The table lists the band gap, density and lattice parameter a of 6 crystals of space group F-43m that contain oxygen, calculated with PBE+U in VASP. The mean atomic mass in the table was obtained from the chemical formula and was not a result of the calculations.

| crystal | mean atomic mass (u) | band gap (eV) | density (g/cm³) | a (Å) |
|---|---|---|---|---|
| ZnCuRh4O8 | 47.75 | 0.000 | 7.0 | 8.575 |
| AlGaFe4O8 | 32.01 | 0.000 | 5.0 | 8.406 |
| Al4CdCuO8 | 29.42 | 0.000 | 4.7 | 8.329 |
| CsLiWO4 | 55.38 | 4.461 | 4.1 | 8.555 |
| CsLiMoO4 | 42.83 | 4.590 | 3.2 | 8.527 |
| CsLiCrO4 | 36.55 | 2.987 | 3.1 | 8.225 |

A tendency was seen for the lattice parameter a to be larger in crystals with a higher mean atomic mass. An exception was CsLiWO4, whose mean atomic mass of 55.38 u exceeded the 47.75 u of ZnCuRh4O8, while its lattice parameter a of 8.555 Å was smaller than the 8.575 Å of ZnCuRh4O8. With 8.575 Å, ZnCuRh4O8 showed the largest lattice parameter a of all entries. At the other end, the lattice parameter a of CsLiCrO4 was 8.225 Å. The lattice parameter a rose steadily down the group, as shown by the series CsLiCrO4 8.225 Å, CsLiMoO4 8.527 Å, CsLiWO4 8.555 Å.

Not all of the crystals considered here are known to be accessible in practice, since some exist only on paper, and calculations of this kind do not settle the question.